Here we give the minimum direct gap, effective electron mass and effective hole mass for 10 crystals that contain oxygen. These are calculated values, obtained with TASK in GPAW 26.7.0. Before these calculations, all structures were relaxed with a different method, PBEsol. The mean atomic mass is not a calculated result. It follows directly from the chemical formula.

```
crystal    structure  minimum direct gap (eV)  electron mass (mₑ)  mean atomic mass (u)  hole mass (mₑ)
HfGeO4          Cmmm                      3.0                 0.4                 52.52             1.7
MgZnSn2O6         R3                      3.7                 0.3                 42.31             2.2
Ga2O3           C2/m                      4.0                 0.3                 37.49             3.1
ZrHfSn2O6        R3m                      4.1                 0.4                 60.31             0.9
Sc3BiO6           R3                      4.1                 1.4                 43.98             4.9
AlGa3O6           Cm                      4.5                 0.3                 33.21             3.1
AlGaO3           R3m                      4.7                 0.3                 28.94             0.9
Li8HfO6          R-3                      7.3                 1.8                 22.00             1.5
NaCNO            R3m                      7.5                 0.7                 16.25             2.6
BeO         wurtzite                      9.9                 0.6                 12.51             1.1
```

In this set, a larger minimum direct gap generally comes with a lower mean atomic mass, although the relation is not strict. The trend has exceptions. ZrHfSn2O6 has a larger minimum direct gap than MgZnSn2O6 (4.1 eV against 3.7 eV), yet its mean atomic mass, 60.31 u, is higher than that of MgZnSn2O6, 42.31 u.